The table holds calculated density of states near the Fermi level and distance to the site's neighbours for 7 point defects in crystals that contain copper. All runs used vdW-DF-cx in SIESTA.

\begin{tabular}{lrrrr}
\hline
crystal & crystal structure & defect & DOS within 0.4 eV of the Fermi level (states/eV per atom) & mean distance to neighbours (Å) \\
\hline
ZnCuO2 & R3m & 25\% In & 0.52 & 2.09 \\
Co3Cu & P-6m2 & 16.7\% Ni & 1.03 & 2.45 \\
ZnCu & CsCl type & 25\% Fe & 0.33 & 2.51 \\
Cu5Au2Pd & P4/mmm & 25\% Hg & 0.26 & 2.67 \\
SrCu2Sb2 & P4/nmm & 25\% Bi & 0.30 & 2.72 \\
InCuAgPt & Pmmm & 12.5\% Zn & 0.35 & 2.84 \\
Li4CuAgBi2 & R3m & 25\% Sn & 0.13 & 2.99 \\
\hline
\end{tabular}

The distance to the site's neighbours and the density of states near the Fermi level tend to move in opposite directions in this table. I note an exception in InCuAgPt with 12.5% Zn and Cu5Au2Pd with 25% Hg. The distance to the site's neighbours is 2.84 Å for InCuAgPt with 12.5% Zn and 2.67 Å for Cu5Au2Pd with 25% Hg, and the density of states near the Fermi level is 0.35 states/eV per atom and 0.26 states/eV per atom, so the density of states near the Fermi level of InCuAgPt with 12.5% Zn is higher.